For 7 crystals that contain tungsten, the mean nearest-neighbour distance and density were calculated at the revPBE level using the unnamed plane-wave code. The results are collected in the following table. Note on the columns: the mean atomic mass is obtained from the formula, not from the calculations.

| crystal | structure | mean atomic mass (u) | mean nearest-neighbour distance (Å) | density (g/cm³) |
|---|---|---|---|---|
| WO2 | rutile | 71.95 | 1.991 | 10.5 |
| WMoSe6 | P4/mmm | 94.20 | 2.480 | 5.1 |
| Ti3W3SiGe2 | P-62m | 96.50 | 2.585 | 10.1 |
| TiW2 | Cmmm | 138.52 | 2.717 | 14.1 |
| WMoS6 | P4/mmm | 59.02 | 2.348 | 3.8 |
| NbWMo | P3m1 | 124.23 | 2.781 | 12.3 |
| WMoO6 | P4/mmm | 46.97 | 1.918 | 5.5 |

As a rule, though not without exception, a crystal with a higher mean atomic mass also has a higher density. The trend does not hold for every pair. WMoSe6 has the higher mean atomic mass (94.20 u against 71.95 u), yet its density is lower than that of WO2 (5.1 g/cm³ against 10.5 g/cm³). The volume per atom of WMoSe6 is 30.712 Å³, that of WO2 is 11.373 Å³. This difference outweighs the heavier atoms of WMoSe6, and so WMoSe6 is less dense than WO2. In the series WMoO6 5.5 g/cm³, WMoS6 3.8 g/cm³, WMoSe6 5.1 g/cm³, one element moves down a group of the periodic table, but the density does not change in one direction throughout.